For 6 crystals of space group P6_3mc, the volume per atom and c-axis lattice thermal conductivity at 300 K were calculated with rev-vdW-DF2 in VASP 6.6.1 and are given in the table.

| crystal | volume per atom (Å³) | c-axis lattice thermal conductivity at 300 K (W/(m K)) |
|---|---|---|
| LaTeCl | 33.22 | 2.4 |
| SnS2 | 23.05 | 1.8 |
| SbTeCl | 31.17 | 0.8 |
| BiSeCl | 29.75 | 0.8 |
| BiTeCl | 33.00 | 0.7 |
| BiSCl | 28.01 | 0.7 |

No systematic connection between the c-axis lattice thermal conductivity at 300 K and the volume per atom can be made out from the values listed. The volume per atom rises steadily in the series BiSCl 28.01 Å³, BiSeCl 29.75 Å³, BiTeCl 33.00 Å³, in which a single element is replaced by the next one down its group. Among the crystals listed, the volume per atom is largest for LaTeCl at 33.22 Å³ and smallest for SnS2 at 23.05 Å³. A mean volume per atom of 32.46 Å³ is found for the 3 crystals that contain tellurium, compared with 26.94 Å³ for the rest.